Calculations with HSE06 in VASP were carried out for 9 crystals that contain oxygen, and the resulting formation energy, mean nearest-neighbour distance and minimum direct gap are collected in the table.

```
crystal	structure	formation energy (eV/atom)	mean nearest-neighbour distance (Å)	minimum direct gap (eV)
BaSnPbO4	Cmc2_1	-1.861	2.16	4.43
CaZrO3	I4/mcm	-3.409	2.15	5.43
SrSnO3	R-3c	-2.313	2.15	3.70
BaGe2PbO6	Fm-3m	-1.769	2.09	1.39
HfO2	P2_1/c	-3.757	2.06	5.73
CuAgBi2O4	P-6m2	-0.765	2.05	2.84
BaCu2O2	I4_1/amd	-1.458	2.00	2.68
ScAlO3	R-3c	-3.372	1.91	5.80
LaY2Al3O9	Cm	-3.258	1.90	3.79
```

In terms of minimum direct gap, ScAlO3 comes out on top with 5.80 eV, and BaGe2PbO6 at the bottom with 1.39 eV. Where a crystal has a larger minimum direct gap than another, its formation energy is in most cases lower.

A counterexample is given by CuAgBi2O4 and BaGe2PbO6. Although CuAgBi2O4 has the larger minimum direct gap (2.84 eV against 1.39 eV), a higher formation energy is obtained for it (-0.765 eV/atom against -1.769 eV/atom). The 3 crystals that contain barium have a mean minimum direct gap of 2.83 eV. For the remaining crystals it is 4.55 eV.

Calculations of this kind do not show whether all of these crystals can actually be made, and some of them exist only on paper.